# Point defects in crystals that contain oxygen: change in volume per atom, maximum atomic spin moment, distance to the site's neighbours and maximum gap near the Fermi level

Using the unnamed code and PBE, I worked out the change in volume per atom, maximum atomic spin moment, distance to the site's neighbours and maximum gap near the Fermi level of 13 point defects in crystals that contain oxygen. The results are gathered in the table.

| crystal | crystal structure | defect | change in volume (%) | max. spin moment of an atom (μB) | mean distance to neighbours (Å) | max. gap near the Fermi level (eV) |
|---|---|---|---|---|---|---|
| ScInSi2O7 | C2 | Mg-doped, cell of 44 atoms | -0.6 | 0.109 | 2.1650 | 3.6 |
| MgZnO2 | P3m1 | Cu-doped, cell of 48 atoms | -0.1 | 0.561 | 2.0088 | 0.8 |
| ZrTi3O8 | C222 | N-doped, cell of 36 atoms | 0.4 | 0.543 | 2.0770 | 1.0 |
| SrAg4PbO4 | C2 | N-doped, cell of 30 atoms | 0.5 | 0.439 | 2.0356 | 1.2 |
| AlGa3O6 | R3 | Zn-doped, cell of 40 atoms | 0.5 | 0.095 | 2.1016 | 2.9 |
| BaSr2MgGe2O8 | P-3m1 | N-doped, cell of 28 atoms | 0.5 | 0.549 | 1.8079 | 2.7 |
| Sc2GaInO6 | Cm | N-doped, cell of 30 atoms | 0.8 | 0.582 | 1.8818 | 1.4 |
| HfO2 | P4_2/mnm | N-doped, cell of 24 atoms | 0.8 | 0.601 | 2.1548 | 2.7 |
| Na6MgO4 | P6_3mc | N-doped, cell of 44 atoms | 1.0 | 0.619 | 2.1061 | 0.7 |
| TiO2 | C2/m | 12.5% N | 1.7 | 0.541 | 1.8881 | 1.1 |
| Sc2O3 | R-3c | 6.25% Pb | 2.1 | 0.140 | 2.3520 | 2.2 |
| Na3VO4 | I-42m | Sn-doped, cell of 32 atoms | 3.3 | 0.164 | 1.9779 | 3.4 |
| YInO3 | R32 | P-doped, cell of 30 atoms | 6.1 | 0.442 | 2.7917 | 0.3 |

There is no obvious pattern connecting the change in volume per atom with the maximum gap near the Fermi level in this set. P-doped YInO3 has the largest change in volume per atom here (6.1 %), while Mg-doped ScInSi2O7 sits at the other end with -0.6 %.